Listed below are 14 point defects in crystals that contain zirconium together with their density of states near the Fermi level, distance to the site's neighbours and change in volume per atom, each obtained from an r2SCAN calculation in VASP.

```
crystal,crystal structure,defect,DOS within 0.4 eV of the Fermi level (states/eV per atom),mean distance to neighbours (Å),change in volume (%)
ZrAlMoN3,I4mm,16.7% S,0.342,2.3166,8.56
Zr2N,rutile,25% O,0.448,2.2927,-0.27
ZrN,rock salt,6.25% Ru,0.353,2.2697,-1.04
Zr3TiSi4,Pm,"In-doped, cell of 32 atoms",0.342,2.8050,2.01
YZrHf2,Pmm2,25% W,1.090,3.1861,-4.11
Zr3HfTi2N6,Amm2,16.7% O,0.366,2.2903,0.14
ZrTi2N3,P-3m1,"Hf-doped, cell of 24 atoms",0.371,2.2151,-0.32
ZrTiVN3,P3m1,16.7% C,0.469,2.1633,1.08
Zr3Ta2C5,R-3m,5% N,0.255,2.3248,-0.39
ZrTiSi2,Pmc2_1,12.5% Hf,0.345,2.7089,-0.30
Zr2CS,P6_3/mmc,"Hf-doped, cell of 32 atoms",0.220,2.2886,-0.29
Zr5HfN6,C2/m,16.7% C,0.289,2.2848,1.48
Zr3HfN4,Pm-3m,"O-doped, cell of 64 atoms",0.300,2.3755,0.06
ZrRuP,Pnma,25% As,0.524,2.6706,2.05
```

There is no evident trend linking the change in volume per atom to the density of states near the Fermi level across these entries.